The minimum optical phonon frequency, volume per atom and maximum zone-centre phonon frequency without LO shift in the following table were computed in MACE with MACE-MPA-0, for 7 crystals of four elements.

```json
[
  {"crystal": "CrRuWN3", "structure": "P3m1", "min. optical phonon at Γ (cm⁻¹)": -31, "volume per atom (Å³)": 9.798, "max. phonon at Γ, no LO shift (cm⁻¹)": 570.20},
  {"crystal": "HfMn2SnO6", "structure": "R3", "min. optical phonon at Γ (cm⁻¹)": 103, "volume per atom (Å³)": 12.605, "max. phonon at Γ, no LO shift (cm⁻¹)": 681.98},
  {"crystal": "CaGeSn2O6", "structure": "P4/mmm", "min. optical phonon at Γ (cm⁻¹)": -234, "volume per atom (Å³)": 13.360, "max. phonon at Γ, no LO shift (cm⁻¹)": 797.66},
  {"crystal": "CoPt5Si5Ge", "structure": "Pm", "min. optical phonon at Γ (cm⁻¹)": 60, "volume per atom (Å³)": 14.258, "max. phonon at Γ, no LO shift (cm⁻¹)": 366.71},
  {"crystal": "Mg2Hg2SeS3", "structure": "R3m", "min. optical phonon at Γ (cm⁻¹)": 22, "volume per atom (Å³)": 26.120, "max. phonon at Γ, no LO shift (cm⁻¹)": 348.05},
  {"crystal": "BaScSiGe", "structure": "Amm2", "min. optical phonon at Γ (cm⁻¹)": 97, "volume per atom (Å³)": 27.206, "max. phonon at Γ, no LO shift (cm⁻¹)": 246.21},
  {"crystal": "GaIn5As5P", "structure": "Cm", "min. optical phonon at Γ (cm⁻¹)": 47, "volume per atom (Å³)": 28.198, "max. phonon at Γ, no LO shift (cm⁻¹)": 301.99}
]
```

Of all the crystals here, GaIn5As5P has the largest volume per atom (28.198 Å³), while CrRuWN3 has the smallest (9.798 Å³). Crystals with a higher maximum zone-centre phonon frequency without LO shift mostly have a smaller volume per atom. Compare CaGeSn2O6 and CrRuWN3: the maximum zone-centre phonon frequency without LO shift is higher for CaGeSn2O6 (797.66 cm⁻¹, against 570.20 cm⁻¹), but the volume per atom is larger (13.360 Å³, against 9.798 Å³). To read the phonon table: negative frequencies are imaginary frequencies. When one appears, the structure cannot be stable in this form.